Here are 10 crystals that contain hafnium. Their minimum direct gaps were calculated with PBE+U in SIESTA. The structures were relaxed with PBE beforehand. Mean atomic masses are from the formulas, not from the runs.

```
crystal    structure  mean atomic mass (u)  minimum direct gap (eV)
ZrHfTi2O8      I-4m2                 41.12                    3.613
SrHf2PbO6     P4/mmm                 74.78                    3.125
HfO2          Pca2_1                 70.16                    4.543
BaSrHf2O6       Pmm2                 67.79                    3.647
ZrHf2O6         Immm                 60.47                    3.490
Hf2GeO6         Immm                 58.40                    1.002
HfTiPb2S6       Pmm2                 83.31                    1.009
Hf2SnO6         Immm                 63.52                    1.889
Sr2HfPbO6       P4/m                 65.69                    1.430
MgHfO3           R3c                 50.16                    5.184
```

MgHfO3 tops the table in minimum direct gap with 5.184 eV, while Hf2GeO6 sits at the bottom with 1.002 eV. There is no clear relation between the minimum direct gap and the mean atomic mass in this table. ZrHfTi2O8 and BaSrHf2O6 have nearly the same minimum direct gap (3.613 eV, 3.647 eV) but clearly different mean atomic mass: 41.12 u vs 67.79 u.